The calculations used LDA as implemented in the unnamed code. They were carried out for 9 crystals of two elements. The table gives the resulting minimum direct gap, density and width of the top valence band. Unlike the other columns, the mean atomic mass is fixed by the formula.

```
crystal            minimum direct gap (eV)  density (g/cm³)  top valence band width (eV)  mean atomic mass (u)
PbTe (rock salt)                       0.6             8.56                         3.01                 167.4
InP (zinc blende)                      0.6             4.89                         3.05                  72.9
TlBr (CsCl type)                       1.4             8.34                         2.49                 142.1
Ga2O3 (corundum)                       3.3             6.61                         0.47                  37.5
HfO2 (fluorite)                        3.7            11.18                         1.90                  70.2
SiC (wurtzite)                         3.9             3.28                         3.95                  20.0
AlN (zinc blende)                      4.4             3.33                         2.76                  20.5
SiO2 (P3_221)                          6.1             2.72                         0.58                  20.0
BN (wurtzite)                          8.3             3.58                         5.56                  12.4
```

In most pairs of crystals, the one with the higher mean atomic mass has the smaller minimum direct gap. Compare TlBr with InP. TlBr has the higher mean atomic mass of the two, 142.1 u against 72.9 u. Its minimum direct gap is still larger, 1.4 eV against 0.6 eV. This pair is an exception.